For each of 7 crystals that contain tantalum, the table gives Debye temperature, bulk modulus and band gap. These are RPBE results obtained with SIESTA.

\begin{tabular}{lrrr}
\hline
crystal & elastic Debye temperature (K) & bulk modulus (GPa) & band gap (eV) \\
\hline
Na2TaNbO6 (P4/mmm) & 626.9 & 182.30 & 1.5 \\
Ba2TaAlO6 (Fm-3m) & 501.5 & 148.94 & 3.5 \\
Cs2TaNbO6 (P4/mmm) & 520.6 & 151.02 & 1.3 \\
TaNbAg2O6 (R3) & 297.4 & 119.58 & 2.2 \\
ZrTa (Cmmm) & 211.0 & 132.78 & 0.0 \\
TaNbC2 (P4/mmm) & 622.1 & 306.75 & 0.0 \\
TaWMo2 (P2/m) & 368.1 & 252.56 & 0.0 \\
\hline
\end{tabular}

- As a tendency, bulk modulus is higher in crystals whose Debye temperature is higher.
- The tendency does not hold for Cs2TaNbO6 and TaWMo2. Although the Debye temperature of Cs2TaNbO6 (520.6 K) is higher than that of TaWMo2 (368.1 K), its bulk modulus (151.02 GPa) is lower than that of TaWMo2 (252.56 GPa).
- Bulk modulus: maximum 306.75 GPa (TaNbC2), minimum 119.58 GPa (TaNbAg2O6).
- Crystals that contain oxygen (4 of them) average 150.46 GPa in bulk modulus. The remaining crystals average 230.70 GPa.
- For Na2TaNbO6 and TaNbC2, Debye temperature is almost the same (626.9 K, 622.1 K), while bulk modulus is clearly not (182.30 GPa, 306.75 GPa).